The table lists the net spin moments per atom of 11 crystals that contain silicon, which we calculate with AM05 in VASP 6.6.1. These calculations start from structures that we relax beforehand with PBE. The formula alone gives the mean atomic mass, so this column is not a calculated result.

```
crystal                net moment per atom (μB)  mean atomic mass (u)
Fe5SiB2 (I4/mcm)                            1.1                  41.1
TiCo6Si3Ge3 (P3m1)                          0.0                  54.1
Mn5Si3 (P6_3/mcm)                           1.4                  44.9
CoSi (Pnma)                                 0.0                  43.5
VCo2MoSi2 (P-4m2)                           0.0                  53.5
CoMoSi (half-Heusler)                       0.2                  61.0
Co5Pd3Si2Ge2 (Pmm2)                         0.1                  67.9
VCo4Mo3Si4 (P-43m)                          0.1                  57.2
Fe3Co4Ni2Si3 (P-3m1)                        1.1                  50.4
Fe3Ni2Pd4Si3 (P-3m1)                        0.8                  66.2
Fe3Ni2Ir4Si3 (P-3m1)                        0.9                  94.8
```

For these crystals, the net spin moment per atom tells us little about the mean atomic mass: the two show no clear relation.